### Computed elastic constant C12, Debye temperature, elastic constant C13 and elastic constant C33 for crystals of two elements

This table gathers 16 crystals of two elements and gives the elastic constant C12, Debye temperature, elastic constant C13 and elastic constant C33 of each, as PBEsol predicts them in SIESTA.

\begin{tabular}{lrrrrr}
\hline
crystal & structure & C12 (GPa) & elastic Debye temperature (K) & C13 (GPa) & C33 (GPa) \\
\hline
SiO2 & rutile & 211.75 & 1160 & 177.2 & 697.2 \\
TaN & WC type & 220.52 & 615 & 159.4 & 871.4 \\
HfO2 & I4\_1/amd & 111.11 & 318 & 145.8 & 207.6 \\
SnO2 & rutile & 161.32 & 492 & 134.8 & 382.9 \\
ZnO & wurtzite & 150.12 & 366 & 119.7 & 190.1 \\
SnO2 & I4\_1/amd & 63.48 & 382 & 105.9 & 185.8 \\
HfSe & NiAs type & 95.75 & 354 & 94.3 & 276.6 \\
CO2 & P4\_12\_12 & 25.21 & 1089 & 67.4 & 217.1 \\
MoO3 & P4/nmm & 170.05 & 595 & 67.1 & 127.9 \\
Y2S3 & P-3m1 & 67.16 & 261 & 61.1 & 85.9 \\
Al2Cd & CdI2 type & 62.75 & 245 & 59.7 & 97.0 \\
Mg3As2 & P-3m1 & 48.20 & 348 & 31.9 & 94.9 \\
GaP & R-3m & 43.10 & 422 & 30.3 & 182.2 \\
BaPb2 & CdI2 type & 25.52 & 143 & 26.5 & 40.1 \\
GeSe & R3m & 26.01 & 267 & 26.1 & 44.6 \\
CsBi & P4/mmm & 0.11 & 159 & 13.9 & 69.0 \\
\hline
\end{tabular}

Between BaPb2, at 143 K, and SiO2, at 1160 K, lie the Debye temperatures of all the other crystals. Crystals with a higher elastic constant C33 mostly have a higher Debye temperature as well. The trend does not hold for HfSe and MoO3. The elastic constant C33 of HfSe (276.6 GPa) exceeds that of MoO3 (127.9 GPa), while the Debye temperature of HfSe (354 K) is lower than the 595 K of MoO3. Among the crystals, 7 contain oxygen. Their mean Debye temperature is 629 K, against 313 K for all the others.